## A table of minimum direct gap, electron affinity and ionisation energy for films that contain indium

The table lists the minimum direct gap, electron affinity and ionisation energy of 11 films that contain indium, all calculated with PBE in SIESTA 5.4.2. Before these calculations, the structures were relaxed with LDA, which is not the method used for the values themselves.

\begin{tabular}{lrrrrr}
\hline
crystal & crystal structure & film & minimum direct gap (eV) & electron affinity (eV) & ionisation energy (eV) \\
\hline
Sc2InN3(100) & C2/m & 9.5 Å & 0.18 & 3.705 & 3.9 \\
Sc2AlIn3N6(010) & C2/m & 14.3 Å & 0.73 & 3.060 & 3.7 \\
InAs(11-20) & wurtzite & 4.3 Å & 1.85 & 3.365 & 5.2 \\
In5SbAs2P2(100) & I-4m2 & 8.6 Å & 0.91 & 3.681 & 4.6 \\
Al4InSbAs4(010) & Imm2 & 4.1 Å & 1.58 & 3.483 & 5.0 \\
InGaZnO4(11-20) & R3m & 4.9 Å & 1.33 & 4.353 & 5.6 \\
InP(10-10) & wurtzite & 7.1 Å & 1.42 & 3.665 & 5.1 \\
ScInCdO4(11-20) & R3m & 5.1 Å & 1.55 & 3.554 & 5.1 \\
AlInSbAs(11-20) & P3m1 & 6.4 Å & 0.87 & 4.360 & 4.8 \\
ScInN2(110) & P4/mmm & 9.0 Å & 0.73 & 3.366 & 3.6 \\
AlIn4As2P3(11-20) & R3m & 8.2 Å & 1.56 & 3.773 & 5.1 \\
\hline
\end{tabular}

Crystals with a larger minimum direct gap tend to have a higher ionisation energy as well. One exception is Al4InSbAs4(010), which has a larger minimum direct gap than InGaZnO4(11-20) (1.58 eV against 1.33 eV) but a lower ionisation energy (5.0 eV against 5.6 eV). A mean minimum direct gap of 0.55 eV belongs to the 3 crystals that contain nitrogen, and one of 1.38 eV to all the others. At 1.85 eV, the minimum direct gap of InAs(11-20) is the largest in the table. At the other end stands Sc2InN3(100), whose minimum direct gap of 0.18 eV is the smallest.